We computed the formation energy and Young's modulus of 8 crystals of space group Cm that contain phosphorus at the SevenNet-0 level in SevenNet 0.13.0, and the table gathers the values.

| crystal | formation energy (eV/atom) | Young's modulus (GPa) |
|---|---|---|
| Al7As2P3N2 | -0.6123 | 92 |
| Al6SbAsP4 | -0.5161 | 88 |
| Al12Sb2AsP9 | -0.5271 | 83 |
| Al6SbAs4P | -0.4546 | 78 |
| Al2In3AsP4 | -0.3662 | 76 |
| Ga6SbAsP4 | -0.3424 | 73 |
| AlIn4AsP4 | -0.2927 | 72 |
| Ga3InSb2P2 | -0.2026 | 49 |

Looking at the Young's modulus, the largest value belongs to Al7As2P3N2 (92 GPa) and the smallest to Ga3InSb2P2 (49 GPa). Broadly, where the Young's modulus is higher, the formation energy is lower. Compare Al6SbAsP4 and Al12Sb2AsP9. Al6SbAsP4 has the higher Young's modulus, 88 GPa against 83 GPa, yet the formation energy of Al6SbAsP4, at -0.5161 eV/atom, is higher than the -0.5271 eV/atom of Al12Sb2AsP9. Averaged over the 3 crystals that contain indium, the Young's modulus is 66 GPa. For the remaining crystals it is 83 GPa.